### Computed density, mean nearest-neighbour distance and band gap of selected crystals of space group P1

Table contents: density, mean nearest-neighbour distance and band gap of 14 crystals of space group P1, from r2SCAN calculations performed with VASP. The mean atomic masses listed are formula-based values, not calculation results.

| crystal | density (g/cm³) | mean atomic mass (u) | mean nearest-neighbour distance (Å) | band gap (eV) |
|---|---|---|---|---|
| Cu2Au3Sn | 13.89 | 139 | 2.66 | 0.0 |
| Zr3Hf3O2 | 9.98 | 105 | 2.24 | 0.0 |
| Re2MoSe4 | 8.60 | 112 | 2.53 | 1.2 |
| ScTa2AlO8 | 7.44 | 47 | 1.93 | 3.6 |
| MgZn3Cd4O8 | 5.94 | 50 | 2.03 | 0.7 |
| CuAsN2 | 5.86 | 42 | 1.83 | 0.0 |
| ZnCu2GeTeSe3 | 5.66 | 79 | 2.43 | 0.3 |
| Ga4In2SbAs3P2 | 5.16 | 76 | 2.44 | 0.7 |
| HfSnTeSe2S | 5.02 | 102 | 2.50 | 0.9 |
| Sc4AlGa2BN8 | 4.44 | 29 | 1.86 | 1.9 |
| La2B4BrClO8 | 4.24 | 35 | 1.68 | 4.5 |
| NaAg3Ge2S6 | 4.14 | 57 | 2.32 | 1.4 |
| Be2SiGeAs3P | 4.14 | 47 | 2.24 | 0.9 |
| Mg4Ga2Ag2Se3S5 | 3.77 | 53 | 2.38 | 2.4 |

Crystals with a higher mean atomic mass tend to have a larger mean nearest-neighbour distance. Zr3Hf3O2 deviates from this trend: its mean atomic mass (105 u) exceeds that of Ga4In2SbAs3P2 (76 u), yet its mean nearest-neighbour distance (2.24 Å) is smaller than that of Ga4In2SbAs3P2 (2.44 Å).

The synthesisability of these crystals is outside the scope of such calculations. Some have not been prepared and are known only theoretically.